## Computed ionisation energy, electron affinity and band gap for a set of films that contain oxygen

This entry collects the ionisation energy, electron affinity and band gap of 15 films that contain oxygen. The values are results of LDA calculations performed with VASP. The crystal structures had previously been relaxed with PBEsol, and these calculations were made on the relaxed structures.

| crystal | crystal structure | film | ionisation energy (eV) | electron affinity (eV) | band gap (eV) |
|---|---|---|---|---|---|
| MgO(10-10) | wurtzite | 14.3 Å | 5.741 | 2.9 | 2.8 |
| LiBiO3(11-20) | R-3c | 10.8 Å | 7.630 | 7.5 | 0.2 |
| Al2O3(0001) | R-3c | 4.3 Å | 5.886 | 2.5 | 3.4 |
| SiGeO4(100) | P-42_1m | 8.6 Å | 8.766 | 5.9 | 2.9 |
| Ag2O(111) | Pn-3m | 8.2 Å | 5.475 | 4.9 | 0.6 |
| TiO2(001) | I4_1/amd | 9.6 Å | 6.561 | 5.2 | 1.4 |
| LiAlO2(001) | P4_12_12 | 4.7 Å | 6.407 | 2.9 | 3.5 |
| Si2N2O(010) | Cmc2_1 | 5.5 Å | 6.648 | 4.1 | 2.6 |
| GeSnO4(010) | Cmmm | 13.1 Å | 7.761 | 6.8 | 1.0 |
| TeO2(101) | P4_12_12 | 4.1 Å | 6.066 | 3.9 | 2.1 |
| HfSnO4(100) | Cmmm | 10.2 Å | 7.621 | 6.5 | 1.1 |
| ZrO2(100) | P4_2/nmc | 7.2 Å | 6.204 | 2.8 | 3.4 |
| MgTa2O6(001) | P4_2/mnm | 9.2 Å | 7.874 | 5.4 | 2.5 |
| CdSnO3(0001) | R-3 | 20.0 Å | 6.758 | 5.4 | 1.4 |
| ScGaHgO4(11-20) | R3m | 6.7 Å | 6.649 | 5.0 | 1.6 |

Of the crystals in the table, LiAlO2(001) has the largest band gap, at 3.5 eV, and LiBiO3(11-20) the smallest, at 0.2 eV. A tendency is apparent: the band gap is mostly smaller in those crystals where the electron affinity is larger. Compare SiGeO4(100) and Ag2O(111): the electron affinity is larger for SiGeO4(100) (5.9 eV against 4.9 eV), whereas the band gap of SiGeO4(100) is larger (2.9 eV against 0.6 eV). This does not follow the tendency. A mean band gap of 1.2 eV is found for the 3 crystals that contain tin, and one of 2.2 eV for all other crystals in the table.